# Table of mean nearest-neighbour distance and density for crystals of two elements

Listed below are 14 crystals of two elements with their mean nearest-neighbour distance and density, as obtained from r2SCAN+D3(BJ) calculations in VASP. Unlike the other columns, the mean atomic mass is determined by the composition alone and does not come from the calculations.

| crystal | mean nearest-neighbour distance (Å) | density (g/cm³) | mean atomic mass (u) |
|---|---|---|---|
| Ga2Au (antifluorite) | 2.63 | 10.0 | 112.1 |
| CaPb3 (Cu3Au type) | 3.45 | 9.5 | 165.4 |
| TaO2 (CdI2 type) | 2.07 | 9.5 | 71.0 |
| BiSe (P-3m1) | 2.92 | 8.0 | 144.0 |
| NbTe2 (CdI2 type) | 2.80 | 7.2 | 116.0 |
| LaTe2 (P4/nmm) | 3.28 | 6.9 | 131.4 |
| LaI2 (I4/mmm) | 3.37 | 6.0 | 130.9 |
| Mg2Pb (antifluorite) | 2.93 | 5.5 | 85.3 |
| SnI4 (P-43m) | 2.68 | 4.5 | 125.3 |
| GeI4 (P-43m) | 2.52 | 4.3 | 116.0 |
| ZrI4 (P-43m) | 2.69 | 4.2 | 119.8 |
| GaS (P-6m2) | 2.33 | 3.9 | 50.9 |
| PBr3 (P6_3) | 2.24 | 3.4 | 67.7 |
| MgSe (wurtzite) | 2.56 | 3.3 | 51.6 |

- The mean nearest-neighbour distance and the mean atomic mass largely increase together: the higher the mean atomic mass, the larger the mean nearest-neighbour distance in most cases.
- One deviation is found for SnI4 and Mg2Pb. The mean atomic mass is 125.3 u for SnI4 and 85.3 u for Mg2Pb, while the mean nearest-neighbour distance is 2.68 Å and 2.93 Å, so the mean nearest-neighbour distance of SnI4 is smaller despite its higher mean atomic mass.
- Likewise, a higher mean atomic mass is obtained for TaO2 than for GaS (71.0 u against 50.9 u), while the mean nearest-neighbour distance of TaO2, at 2.07 Å, is smaller than the 2.33 Å computed for GaS.
- The largest mean nearest-neighbour distance in the table is found for CaPb3 (3.45 Å), the smallest for TaO2 (2.07 Å).